## Computed shear modulus and mean nearest-neighbour distance for crystals of space group C2/m

Calculated values of the shear modulus and mean nearest-neighbour distance are reported for 9 crystals of space group C2/m. The unnamed code was used throughout, with rVV10 as the method.

\begin{tabular}{lrr}
\hline
crystal & shear modulus (GPa) & mean nearest-neighbour distance (Å) \\
\hline
TiSn2Se2S4 & 18.7 & 2.572 \\
Nb2O5 & 51.0 & 1.876 \\
PbSe & 13.3 & 2.865 \\
P2Te3 & 23.8 & 2.823 \\
Ga2SeS4 & 14.4 & 2.329 \\
SiP & 25.6 & 2.294 \\
Ge3As2P & 24.9 & 2.454 \\
Ta2O5 & 56.4 & 1.931 \\
NiSbS3 & 13.5 & 2.389 \\
\hline
\end{tabular}

In most cases, the shear modulus is lower where the mean nearest-neighbour distance is larger. Contrary to this tendency, P2Te3 has a larger mean nearest-neighbour distance than NiSbS3 (2.823 Å against 2.389 Å), while its shear modulus is higher (23.8 GPa against 13.5 GPa). The trend is not followed by Ge3As2P and Ga2SeS4 either. With 2.454 Å, Ge3As2P has the larger mean nearest-neighbour distance of the two (compared with 2.329 Å for Ga2SeS4), but its shear modulus of 24.9 GPa is higher than that of Ga2SeS4, 14.4 GPa. Of all entries, PbSe shows the largest mean nearest-neighbour distance (2.865 Å) and Nb2O5 the smallest (1.876 Å).